So far, 11 crystals that contain selenium have been calculated with r2SCAN in GPAW, and their band gaps are listed in the table. These results rest on structures relaxed earlier with PBE. The column of mean atomic masses follows from each formula and needs no calculation.

| crystal | band gap (eV) | mean atomic mass (u) |
|---|---|---|
| LiGaSe2 (Pmn2_1) | 1.14 | 58.65 |
| Pb2SeS (Pmmn) | 0.68 | 131.36 |
| Mn2TeSe (P-6m2) | 0.63 | 79.11 |
| Cd2HgTe2Se (I-4m2) | 0.34 | 126.60 |
| BaHg2SnSe4 (I222) | 0.32 | 121.64 |
| LiSbSe2 (Cm) | 0.22 | 71.66 |
| HfSiSe (P4/nmm) | 0.00 | 95.18 |
| SnPbSeS (Pmm2) | 0.00 | 109.24 |
| InTlSeS (P4/mmm) | 0.00 | 107.56 |
| ZnCr4NiSe8 (F-43m) | 0.00 | 68.84 |
| FeSe (NiAs type) | 0.00 | 67.41 |

Across these crystals, mean atomic mass does not follow band gap in any obvious way.